All values in the table were calculated with PBE+D3(BJ) using PySCF. They cover the band gap, ionisation energy and electron affinity of 7 films that contain indium. Structure relaxation was done separately, with PBEsol, before these calculations.

| crystal | crystal structure | film | band gap (eV) | ionisation energy (eV) | electron affinity (eV) |
|---|---|---|---|---|---|
| In2AsN(110) | – | 9 Å, N at the surface | 0.164 | 4.832 | 4.668 |
| In3Sb2P(010) | Imm2 | 20.1 Å | 0.216 | 4.547 | 4.331 |
| InTe(010) | C2/m | 4.4 Å | 0.782 | 5.063 | 4.281 |
| In2AsP(110) | – | 9 Å, P at the surface | 0.940 | 5.202 | 4.262 |
| InAs(110) | – | 9 Å, As at the surface | 0.887 | 4.887 | 4.000 |
| In2SbAs(110) | – | 9 Å, Sb at the surface | 0.653 | 4.393 | 3.739 |
| In3SbAsP(11-20) | P3m1 | 4.4 Å | 1.482 | 5.019 | 3.537 |

Of all entries, the electron affinity is largest for In2AsN(110), at 4.668 eV, and smallest for In3SbAsP(11-20), at 3.537 eV. Across the table, the band gap largely falls as the electron affinity rises.

Compare In2AsP(110) and In2SbAs(110): electron affinity 4.262 eV and 3.739 eV, band gap 0.940 eV and 0.653 eV. Despite the larger electron affinity, In2AsP(110) has the larger band gap. Of the entries, 3 contain antimony. Their mean electron affinity is 3.869 eV, compared with 4.303 eV for the remainder.